**Gap between filled and empty levels and outward shift of the neighbours for point defects in crystals that contain zinc**

We calculated the gap between filled and empty levels and outward shift of the neighbours of 13 point defects in crystals that contain zinc with LDA, using VASP 6.6.1, and the results are listed below.

| crystal | crystal structure | defect | gap between filled and empty levels (eV) | mean outward shift of neighbours (Å) |
|---|---|---|---|---|
| MgZn2O3 | Cm | Zn vacancy (site 2 of 4), cell of 23 atoms | 0.0 | 0.143 |
| MgZn2S3 | P3m1 | Zn vacancy (site 2 of 2), +1% biaxial strain in the (0001) plane, cell of 23 atoms | 0.0 | −0.032 |
| ZnCd5O6 | P-3m1 | O vacancy (site 3 of 3), cell of 35 atoms | 0.0 | 0.012 |
| Mg2ZnO3 | P-3m1 | O vacancy (next to 6 Mg), +1.2% biaxial strain in the (0001) plane, cell of 23 atoms | 1.1 | 0.017 |
| LiZnP | half-Heusler | P-on-Zn antisite, cell of 24 atoms | 0.0 | 0.045 |
| Zn3CdHg2Te6 | P3m1 | Cd-on-Hg antisite (site 2 of 2), cell of 36 atoms | 0.1 | −0.011 |
| ZnCd3S4 | P3m1 | Cd vacancy (site 2 of 3), −2.4% biaxial strain in the (0001) plane, cell of 31 atoms | 0.0 | −0.254 |
| ZnIn2S4 | spinel | In vacancy, cell of 27 atoms | 0.0 | −0.112 |
| Zn5CdTe3S3 | P3m1 | Zn vacancy (site 5 of 5), cell of 35 atoms | 0.0 | 0.148 |
| Zn3CdSe3S | R3m | S vacancy, cell of 31 atoms | 1.7 | −0.214 |
| Zn2BeS3 | P3m1 | Zn vacancy (site 1 of 2), cell of 23 atoms | 0.0 | −0.129 |
| MgZnO2 | P-4m2 | O vacancy, cell of 31 atoms | 2.2 | −0.109 |
| ZnCdSeS | P3m1 | Zn vacancy, −1.5% biaxial strain in the (0001) plane, cell of 35 atoms | 0.0 | −0.090 |

We do not see any clear link between outward shift of the neighbours and gap between filled and empty levels for these crystals. The outward shift of the neighbours ranges from −0.254 Å for the Cd vacancy in ZnCd3S4 up to 0.148 Å for the Zn vacancy in Zn5CdTe3S3. The 7 crystals that contain sulfur have a mean outward shift of the neighbours of −0.098 Å. For the others the mean is 0.016 Å.